Calculated values of longitudinal speed of sound and maximum zone-centre phonon frequency without LO shift, crystals that contain aluminium

Below are the longitudinal speed of sound and maximum zone-centre phonon frequency without LO shift of 16 crystals that contain aluminium. All values come from PBEsol calculations run in the unnamed code.

| crystal | structure | longitudinal speed of sound (km/s) | max. phonon at Γ, no LO shift (cm⁻¹) |
|---|---|---|---|
| Al5PtW2 | P4/mmm | 5.28 | 357 |
| AlGa2AsN2 | C222_1 | 6.53 | 623 |
| Al5CuRuW | P4/mmm | 6.45 | 389 |
| Ti3Al2Mo3 | R32 | 6.19 | 337 |
| Y3AlO6 | R3 | 6.90 | 641 |
| Al4Ni3Ag | P4/mmm | 6.16 | 383 |
| LiAl3As2Se2 | P-4m2 | 4.86 | 403 |
| V5Al | Cmmm | 6.72 | 390 |
| AlInBP3 | Cm | 6.71 | 685 |
| AlIn3Sb3P | R3m | 3.95 | 352 |
| TaAlRhRu | P4mm | 5.51 | 340 |
| TaNbAl2O8 | Cm | 7.43 | 935 |
| ZrAl6W | P4/mmm | 6.64 | 367 |
| TaAl2Ru | I-4m2 | 5.42 | 360 |
| Sc3Al3Ga2Pt | P-62m | 6.06 | 371 |
| Sc3AlN4 | R-3m | 9.99 | 696 |

The maximum zone-centre phonon frequency without LO shift mostly increases along with the longitudinal speed of sound, with some exceptions. Compare Ti3Al2Mo3 and LiAl3As2Se2: the longitudinal speed of sound is 6.19 km/s for Ti3Al2Mo3 and 4.86 km/s for LiAl3As2Se2, so Ti3Al2Mo3 has the higher longitudinal speed of sound. Its maximum zone-centre phonon frequency without LO shift is nevertheless lower, at 337 cm⁻¹ against 403 cm⁻¹. TaNbAl2O8 shows the highest maximum zone-centre phonon frequency without LO shift in the table (935 cm⁻¹). The lowest maximum zone-centre phonon frequency without LO shift belongs to Ti3Al2Mo3 (337 cm⁻¹).

Some of these crystals exist only on paper. Calculations of this kind do not tell whether all of them can be made.